Density of states near the Fermi level and work function of films that contain germanium

Listed below are 10 films that contain germanium with their density of states near the Fermi level and work function, as obtained from rSCAN calculations in GPAW. Relaxed structures from PBEsol served as input for the calculations reported here.

| crystal | crystal structure | film | DOS within 0.2 eV of the Fermi level (states/eV per atom) | work function (eV) |
|---|---|---|---|---|
| Mg4Ge3Sn2(111) | – | 11 Å, Sn at the surface | 0.144 | 4.11 |
| HfTa2Ga2Si2Ge2(001) | – | 13 Å, Ga at the surface | 0.401 | 4.17 |
| BaGe5(110) | Imma | 4.2 Å | 0.276 | 4.24 |
| NbGe2(0001) | P6_222 | 9.0 Å | 0.792 | 4.28 |
| HfTa2Si4Ge2(001) | – | 13 Å, Si at the surface | 0.433 | 4.33 |
| WSiGe(110) | I4mm | 11.5 Å | 0.555 | 4.38 |
| Ir3Ge2Pb(001) | – | 9 Å, Pb at the surface | 0.558 | 4.41 |
| PtGe2(100) | Pnnm | 11.5 Å | 0.464 | 4.91 |
| W3Si4Ge2(001) | C2/m | 4.5 Å | 0.423 | 4.91 |
| Co2NiSiGe(11-20) | P3m1 | 7.6 Å | 0.916 | 4.94 |

A tendency is seen for the work function to be larger where the density of states near the Fermi level is higher. An exception to this tendency is NbGe2(0001): its density of states near the Fermi level is higher than that of W3Si4Ge2(001) (0.792 states/eV per atom against 0.423 states/eV per atom), yet its work function is smaller (4.28 eV against 4.91 eV). The largest work function in the table is found for Co2NiSiGe(11-20) (4.94 eV), the smallest for Mg4Ge3Sn2(111) (4.11 eV).